The table below lists the density of states near the Fermi level and work function of 13 films that contain ruthenium, as calculated with r2SCAN in VASP 6.6.1. The crystal structures had been relaxed with PBEsol before these calculations.

| crystal | crystal structure | film | DOS within 0.2 eV of the Fermi level (states/eV per atom) | work function (eV) |
|---|---|---|---|---|
| RuO2(100) | rutile | 11.2 Å | 0.541 | 5.814 |
| LaRu2P2(101) | I4/mmm | 7.5 Å | 0.724 | 4.686 |
| AgRu(11-20) | WC type | 8.1 Å | 0.948 | 4.316 |
| RuP(100) | – | 8 Å, P at the surface | 0.743 | 4.961 |
| RhRu5(100) | C2/m | 6.5 Å | 0.954 | 5.199 |
| TiAlRu2(110) | Heusler | 8.5 Å | 0.610 | 4.608 |
| TaAlRu2(110) | P4/mmm | 4.4 Å | 0.873 | 4.670 |
| Al2RhRu(110) | P4/mmm | 6.3 Å | 0.668 | 4.752 |
| Al6Co2RhRu3(100) | P2/m | 18.6 Å | 0.549 | 4.790 |
| NiRuSi2(110) | P4/mmm | 8.2 Å | 0.522 | 4.742 |
| Ru3Sb(111) | Cu3Au type | 4.5 Å | 1.500 | 4.375 |
| TiNb3Al2Ru6(10-10) | P-3m1 | 11.3 Å | 0.496 | 3.881 |
| AlNiRuSi3(101) | – | 13 Å, Al at the surface | 0.388 | 4.329 |

The density of states near the Fermi level ranges from 0.388 states/eV per atom for AlNiRuSi3(101) to 1.500 states/eV per atom for Ru3Sb(111). No clear connection between the work function and the density of states near the Fermi level can be seen among these crystals. Although the work function is almost equal for AgRu(11-20) (4.316 eV) and AlNiRuSi3(101) (4.329 eV), the density of states near the Fermi level differs markedly, at 0.948 states/eV per atom against 0.388 states/eV per atom.